Listed here are 9 crystals of space group R-3m with their volume per atom and density of states near the Fermi level, all calculated at the PBEsol level using VASP.

| crystal | volume per atom (Å³) | DOS within 0.2 eV of the Fermi level (states/eV per atom) |
|---|---|---|
| Cu3Au3Sn2 | 16.5 | 0.26 |
| Zr5P3C2 | 15.8 | 0.27 |
| VSnN2 | 11.8 | 0.36 |
| ZrTiSe4 | 20.1 | 0.52 |
| CdPt | 16.8 | 0.54 |
| LaCo2Si | 16.7 | 0.85 |
| Gd2TeSe | 26.4 | 0.95 |
| HfNbO4 | 10.3 | 0.96 |
| CoMo | 12.8 | 1.19 |

The density of states near the Fermi level ranges from 0.26 states/eV per atom for Cu3Au3Sn2 to 1.19 states/eV per atom for CoMo. We see no obvious link between volume per atom and density of states near the Fermi level in this set. Cu3Au3Sn2 and LaCo2Si are close in volume per atom, 16.5 Å³ against 16.7 Å³, but not in density of states near the Fermi level, 0.26 states/eV per atom against 0.85 states/eV per atom.